Data set: mean nearest-neighbour distance, degree of spin polarisation near the Fermi level, net spin moment per atom and density of crystals that contain cobalt

This table lists the mean nearest-neighbour distance, degree of spin polarisation near the Fermi level, net spin moment per atom and density of 10 crystals that contain cobalt. We calculate all values with PBEsol in the unnamed plane-wave code.

```
crystal           mean nearest-neighbour distance (Å)  degree of spin polarisation (%)  net moment per atom (μB)  density (g/cm³)
CoPd6Pt (R-3m)                                  2.610                             29.6                     0.371           12.902
ThCo5 (P6/mmm)                                  2.492                             69.1                     1.013           10.784
Co3Mo (P6_3/mmc)                                2.462                              0.3                     0.189           10.221
MnCoSeC (Pmn2_1)                                2.010                             26.5                     0.485            7.088
Co3Au3Sb2 (P4mm)                                2.648                             48.7                     0.455           13.366
YCo2Pb2 (I4/mmm)                                2.684                              9.9                     0.255           10.144
HfMnCo (Imma)                                   2.505                              6.1                     0.389           12.158
GdCo5 (P6/mmm)                                  2.469                             75.5                     2.318            9.450
Al2Co6C (P4/mmm)                                2.116                             64.5                     0.444            7.482
ScMnCo (Imma)                                   2.477                              7.2                     0.390            6.665
```

The net spin moment per atom and the degree of spin polarisation near the Fermi level tend to rise together: a larger net spin moment per atom usually comes with a higher degree of spin polarisation near the Fermi level. Compare MnCoSeC with Al2Co6C: MnCoSeC has a larger net spin moment per atom (0.485 μB against 0.444 μB), and still its degree of spin polarisation near the Fermi level is lower (26.5 % against 64.5 %).

The degree of spin polarisation near the Fermi level ranges from 0.3 % for Co3Mo to 75.5 % for GdCo5. The mean degree of spin polarisation near the Fermi level is 13.3 % among the 3 crystals that contain manganese and 42.5 % among the others.